For 8 crystals of space group Fd-3m we computed the volume per atom, density and bulk modulus with PBE in the unnamed plane-wave code, and the results are collected in the table. The mean atomic mass is included for reference and is simply worked out from the formula of each crystal.

\begin{tabular}{lrrrr}
\hline
crystal & volume per atom (Å³) & mean atomic mass (u) & density (g/cm³) & bulk modulus (GPa) \\
\hline
MnSe2 & 21.62 & 71.0 & 5.451 & 32.66 \\
MnS2 & 18.49 & 39.7 & 3.565 & 43.04 \\
Ge2C & 15.06 & 52.4 & 5.782 & 59.86 \\
Ge3P4 & 19.83 & 48.8 & 4.088 & 74.21 \\
RbTe2O6 & 16.22 & 48.5 & 4.968 & 100.36 \\
Ti2C & 13.42 & 35.9 & 4.445 & 140.57 \\
FeCoSi4 & 12.93 & 37.9 & 4.861 & 177.43 \\
TiNbN2 & 10.19 & 42.2 & 6.873 & 292.87 \\
\hline
\end{tabular}

The volume per atom spans the range from 10.19 Å³ for TiNbN2 to 21.62 Å³ for MnSe2. The volume per atom and the bulk modulus broadly run against each other here. Where the volume per atom is larger, the bulk modulus is mostly lower. Compare Ge3P4 with MnS2. Although Ge3P4 has a larger volume per atom (19.83 Å³ versus 18.49 Å³), its bulk modulus is higher (74.21 GPa versus 43.04 GPa).